# Table of computed band gaps for crystals of space group Amm2

Below we give the band gaps for 12 crystals of space group Amm2, as calculated with r2SCAN in GPAW. We relax all crystal structures with PBEsol before these calculations. The mean atomic mass column reflects the composition only and is not a result of the calculations.

<table>
<tr><th>crystal</th><th>band gap (eV)</th><th>mean atomic mass (u)</th></tr>
<tr><td>NbPb2BiO6</td><td>1.805</td><td>81.23</td></tr>
<tr><td>Al4SbAs3</td><td>1.169</td><td>56.81</td></tr>
<tr><td>MgZn2CdO4</td><td>1.133</td><td>41.43</td></tr>
<tr><td>Si5Ge3</td><td>0.569</td><td>44.79</td></tr>
<tr><td>Si7Sn</td><td>0.354</td><td>39.41</td></tr>
<tr><td>Al2Ga2In4Sb3As5</td><td>0.284</td><td>87.04</td></tr>
<tr><td>Ga4SbAs3</td><td>0.165</td><td>78.18</td></tr>
<tr><td>Mo2Si3Ge</td><td>0.000</td><td>58.13</td></tr>
<tr><td>Zr2In3Au3</td><td>0.000</td><td>139.73</td></tr>
<tr><td>Ge3Pb4C</td><td>0.000</td><td>132.34</td></tr>
<tr><td>GeSnPb6</td><td>0.000</td><td>179.32</td></tr>
<tr><td>In4SbAs3</td><td>0.000</td><td>100.73</td></tr>
</table>

The series Al4SbAs3 1.169 eV, Ga4SbAs3 0.165 eV, In4SbAs3 0.000 eV differs in one element only, taken down a group, and shows a band gap that falls throughout. The mean atomic mass and the band gap run in opposite directions: where the mean atomic mass is higher, the band gap is usually smaller. The trend does not hold for NbPb2BiO6 and Si7Sn. Although the mean atomic mass of NbPb2BiO6 is higher (81.23 u against 39.41 u), its band gap is larger (1.805 eV against 0.354 eV).